Computed minimum direct gaps across crystals that contain zirconium

I run revTPSS calculations in VASP for 13 crystals that contain zirconium, and the table shows the resulting minimum direct gaps. I relaxed the crystal structures beforehand with PBE, a different method from the one behind these values. The mean atomic mass is taken from the formula, not from the calculations.

| crystal | minimum direct gap (eV) | mean atomic mass (u) |
|---|---|---|
| Zr2HfGeSe8 (P-42m) | 0.41 | 89 |
| ZrTiSe4 (P2_1/m) | 0.40 | 76 |
| ZrSnPb2O6 (P4/mmm) | 2.38 | 72 |
| ZrTiPb2O6 (R3m) | 2.81 | 65 |
| Sr2ZrHfO6 (Pmna) | 3.76 | 54 |
| ZrS2 (I4_1/amd) | 0.90 | 52 |
| Sr2ZrSnO6 (Pmna) | 2.72 | 48 |
| ZrO2 (Pca2_1) | 4.09 | 41 |
| ZrO2 (I4_1/amd) | 4.22 | 41 |
| ZrO2 (P2_1/c) | 3.76 | 41 |
| ZrO2 (fluorite) | 3.76 | 41 |
| ZrHgB2O6 (R-3) | 3.07 | 41 |
| Zr6TiGeO16 (C2) | 3.72 | 38 |

ZrTiSe4 has the smallest minimum direct gap, 0.40 eV, and ZrO2 (I4_1/amd) the largest, 4.22 eV. I see a tendency for the minimum direct gap to be smaller in crystals whose mean atomic mass is higher. Sr2ZrHfO6 and ZrHgB2O6 go against this: Sr2ZrHfO6 has the higher mean atomic mass (54 u against 41 u), yet its minimum direct gap is larger, 3.76 eV against 3.07 eV. ZrO2 (Pca2_1) and Zr6TiGeO16 break the trend too: ZrO2 (Pca2_1) has the higher mean atomic mass (41 u against 38 u), yet its minimum direct gap of 4.09 eV is larger than the 3.72 eV of Zr6TiGeO16.